### Density of states near the Fermi level and work function across films with (100) faces that contain copper

The table below lists the density of states near the Fermi level and work function of 12 films with (100) faces that contain copper, all calculated with PBEsol in GPAW.

| crystal | crystal structure | film | DOS within 0.2 eV of the Fermi level (states/eV per atom) | work function (eV) |
|---|---|---|---|---|
| Y3CuAu(100) | – | 8 Å, Cu at the surface | 1.279 | 3.347 |
| Al2Cu3(100) | C2/m | 7.1 Å | 0.344 | 4.459 |
| Ni2Cu(100) | I4/mmm | 4.9 Å | 1.569 | 4.515 |
| AlCu(100) | – | 9 Å, Al at the surface | 0.353 | 4.096 |
| LaCu2Ge2(100) | I4/mmm | 8.4 Å | 0.504 | 3.980 |
| CeCu2Ge2(100) | I4/mmm | 8.2 Å | 1.833 | 4.013 |
| Ti2Cu(100) | I4/mmm | 4.3 Å | 1.571 | 3.811 |
| CuSe2(100) | Pnnm | 5.0 Å | 0.583 | 5.086 |
| Al6CuRu2(100) | C2/m | 16.7 Å | 0.328 | 3.972 |
| ZnAl4Cu(100) | I422 | 12.2 Å | 0.393 | 4.380 |
| Al3Cu3Ru4(100) | C2/m | 21.8 Å | 0.785 | 4.079 |
| NiCu2(100) | Immm | 6.2 Å | 0.801 | 4.628 |

Of all the entries, Y3CuAu(100) has the smallest work function (3.347 eV), while CuSe2(100) has the largest (5.086 eV). If you compare the density of states near the Fermi level column with the work function column, there is no clear pattern between them in this set.